Exercise: density of states near the Fermi level and work function of films that contain nickel

This exercise uses calculated data for 13 films that contain nickel. The table gives density of states near the Fermi level and work function, obtained with r2SCAN+rVV10 in the unnamed code. The crystal structures were relaxed beforehand with PBE.

| crystal | crystal structure | film | DOS within 0.2 eV of the Fermi level (states/eV per atom) | work function (eV) |
|---|---|---|---|---|
| NiPtRu2(010) | C2/m | 8.1 Å | 1.59 | 4.9 |
| Ni3RuN(010) | C2/m | 5.9 Å | 1.17 | 4.9 |
| MnCo2Ni(110) | Pmm2 | 6.1 Å | 0.82 | 4.8 |
| Fe2CoNi(010) | Cm | 3.8 Å | 0.77 | 4.1 |
| HfNi4As2(001) | P4_2/mnm | 9.4 Å | 0.77 | 4.6 |
| Fe4Ni(110) | I4/m | 13.5 Å | 0.76 | 4.0 |
| FeNi(101) | P4/mmm | 8.2 Å | 0.73 | 5.0 |
| Fe3Co2Ni(11-20) | P-3m1 | 4.0 Å | 0.58 | 4.8 |
| Al2Ni3Cu3(11-20) | R-3m | 6.1 Å | 0.56 | 4.9 |
| TiZn2Ni2Au(110) | P4mm | 6.3 Å | 0.56 | 4.7 |
| NiPtSi(11-20) | P3m1 | 3.9 Å | 0.56 | 5.1 |
| Co2NiSi6(100) | I4/mmm | 3.8 Å | 0.48 | 4.8 |
| ZnNiSn8(100) | C222 | 12.9 Å | 0.46 | 4.3 |

Now we compare the density of states near the Fermi level with the work function. In this table, no clear relation between them can be seen. Look at the column for the density of states near the Fermi level. Its largest entry, 1.59 states/eV per atom, is that of NiPtRu2(010). Its smallest entry, 0.46 states/eV per atom, is that of ZnNiSn8(100).